# Effective electron mass and band gap for a set of crystals that contain oxygen

Listed below are 11 crystals that contain oxygen together with their effective electron mass and band gap, as calculated in VASP 6.6.1 at the r2SCAN level. The crystal structures had been relaxed beforehand with a different method, r2SCAN+rVV10.

| crystal | electron mass (mₑ) | band gap (eV) |
|---|---|---|
| In2Ge2O5 (P-3m1) | 0.2 | 0.49 |
| CdPbO2 (P4mm) | 0.4 | 0.47 |
| SrPbO2 (Pmc2_1) | 0.4 | 1.73 |
| Lu2Ge2O5 (P-3m1) | 0.4 | 0.77 |
| MgPbO2 (P4mm) | 0.4 | 2.16 |
| Pb3TeO6 (Cmcm) | 0.5 | 1.41 |
| ZnGeO2 (P4mm) | 0.6 | 1.70 |
| Pb3SeO6 (Cmcm) | 0.6 | 2.41 |
| Sc2Ge2O5 (P-3m1) | 0.6 | 1.12 |
| Pb3SO6 (Cmcm) | 0.8 | 3.09 |
| Ge2OF2 (C2/m) | 1.3 | 3.47 |

As a general trend, a crystal with a larger band gap tends to have a larger effective electron mass too. Compare MgPbO2 with Sc2Ge2O5. The band gap is 2.16 eV for MgPbO2 and 1.12 eV for Sc2Ge2O5, so MgPbO2 has the larger band gap, but its effective electron mass is smaller: 0.4 mₑ against 0.6 mₑ. Of the crystals listed, Ge2OF2 has the largest band gap (3.47 eV) and CdPbO2 the smallest (0.47 eV). Down the group, the band gap falls steadily: Pb3SO6 3.09 eV, Pb3SeO6 2.41 eV, Pb3TeO6 1.41 eV.